The table lists minimum direct gaps for 16 crystals of space group I4_1/amd, calculated with r2SCAN in GPAW 26.7.0. Lattice parameters and atomic positions come from an earlier relaxation with PBEsol. The mean atomic mass follows directly from the formula of each crystal and is not a result of the calculations.

| crystal | mean atomic mass (u) | minimum direct gap (eV) |
|---|---|---|
| TiO2 | 26.6 | 2.9 |
| GeO2 | 34.9 | 3.6 |
| HfSiO4 | 45.1 | 6.4 |
| ZrO2 | 41.1 | 4.7 |
| HfO2 | 70.2 | 5.3 |
| SnSiO4 | 35.1 | 3.1 |
| NaBiS2 | 74.0 | 1.1 |
| LiScO2 | 21.0 | 4.6 |
| Si2Sn | 58.3 | 0.2 |
| SiO2 | 20.0 | 7.8 |
| KScO2 | 29.0 | 3.1 |
| MgCr2O4 | 27.5 | 2.6 |
| LuNbO4 | 55.3 | 4.5 |
| CaMoO4 | 33.3 | 4.1 |
| BiVO4 | 54.0 | 2.7 |
| CaWO4 | 48.0 | 4.8 |

A relation between minimum direct gap and mean atomic mass cannot be made out from these values. Along the series TiO2 2.9 eV, ZrO2 4.7 eV, HfO2 5.3 eV, the minimum direct gap increases at each step down the group. Si2Sn has the smallest minimum direct gap in the table, at 0.2 eV. The largest minimum direct gap, 7.8 eV, is found for SiO2.